Using RPA@r2SCAN in VASP 6.6.1, we calculated the formation energies of 19 crystals of two elements, which the table below summarizes. The calculations start from structures previously relaxed with r2SCAN. The mean atomic mass is not a calculated result but follows directly from the chemical formula.

```
crystal    structure  mean atomic mass (u)  formation energy (eV/atom)
NbSe       NiAs type                 85.94                     -0.7292
AlAs        wurtzite                 50.95                     -0.6618
NiGe2       fluorite                 67.98                     -0.0644
NaN3            C2/m                 16.25                      0.0189
PbS        rock salt                119.63                     -0.7104
PtSi2       fluorite                 83.75                     -0.3538
PdTe     zinc blende                117.01                     -0.0437
MoSi2         P6_222                 50.71                     -0.4026
TiAl            Pmma                 37.42                     -0.3744
TiPd3     Cu3Au type                 91.78                     -0.6733
AlAs       NiAs type                 50.95                     -0.3587
WMo3           Fm-3m                117.92                     -0.0033
PtSn       NiAs type                156.90                     -0.6250
NbAl          P4/mmm                 59.94                     -0.3221
MoP        NiAs type                 63.46                     -0.6234
IrRu         WC type                146.64                     -0.0545
CuPd       CsCl type                 84.98                     -0.1585
TiW            Fd-3m                115.85                      0.0169
PdSn       NiAs type                112.56                     -0.5417
```

Values of the formation energy lie between -0.7292 eV/atom, for NbSe, and 0.0189 eV/atom, for NaN3. The mean atomic mass and the formation energy show no clear relation in this set. PbS and WMo3 are close in mean atomic mass (119.63 u versus 117.92 u) but differ clearly in formation energy (-0.7104 eV/atom versus -0.0033 eV/atom).